### Band gap and formation energy across crystals of space group P2_1/c that contain oxygen

For 7 crystals of space group P2_1/c that contain oxygen, the band gap and formation energy were calculated with PBEsol using GPAW, and the results are collected below. Keep in mind that the mean atomic mass comes straight from the formula, not from the calculations.

| crystal | band gap (eV) | mean atomic mass (u) | formation energy (eV/atom) |
|---|---|---|---|
| HgPtO2 | 0.39 | 107 | −0.413 |
| IrWO4 | 0.00 | 73 | −1.388 |
| Sr2HfNbO6 | 0.00 | 54 | −3.144 |
| NbNO | 1.56 | 41 | −1.894 |
| K2Zn2O3 | 1.46 | 37 | −1.405 |
| Zn3N2O8 | 3.00 | 27 | −0.637 |
| CaMgO4 | 3.48 | 21 | −1.856 |

Crystals with a larger band gap mostly have a lower mean atomic mass. HgPtO2 does not fit this tendency. Its band gap is larger than that of Sr2HfNbO6 (0.39 eV against 0.00 eV), yet its mean atomic mass is higher (107 u against 54 u).